This table holds calculated values of the maximum atomic spin moment and degree of spin polarisation near the Fermi level for 10 crystals of space group C2/m, obtained with WC in SIESTA. We use crystal structures that were relaxed beforehand with PBEsol.

```json
[
  {"crystal": "Mn2NiS4", "max. spin moment of an atom (μB)": 1.2, "degree of spin polarisation (%)": 10},
  {"crystal": "Mn2Fe2Co", "max. spin moment of an atom (μB)": 2.3, "degree of spin polarisation (%)": 19},
  {"crystal": "Cr2NiS4", "max. spin moment of an atom (μB)": 2.4, "degree of spin polarisation (%)": 42},
  {"crystal": "NiCu", "max. spin moment of an atom (μB)": 0.2, "degree of spin polarisation (%)": 47},
  {"crystal": "CoCu4", "max. spin moment of an atom (μB)": 1.5, "degree of spin polarisation (%)": 56},
  {"crystal": "Fe3Ni2Pd", "max. spin moment of an atom (μB)": 2.8, "degree of spin polarisation (%)": 61},
  {"crystal": "Ni2PdPt", "max. spin moment of an atom (μB)": 0.8, "degree of spin polarisation (%)": 70},
  {"crystal": "Co6Pd", "max. spin moment of an atom (μB)": 1.7, "degree of spin polarisation (%)": 73},
  {"crystal": "CoNi4", "max. spin moment of an atom (μB)": 1.7, "degree of spin polarisation (%)": 75},
  {"crystal": "NiPd", "max. spin moment of an atom (μB)": 0.8, "degree of spin polarisation (%)": 80}
]
```

NiPd has the highest degree of spin polarisation near the Fermi level in the table, 80 %, and Mn2NiS4 has the lowest, 10 %. In this table, the degree of spin polarisation near the Fermi level does not follow the maximum atomic spin moment in any clear way. For the crystals that contain palladium, 4 in number, the mean degree of spin polarisation near the Fermi level is 71 %, while the remaining crystals average 42 %.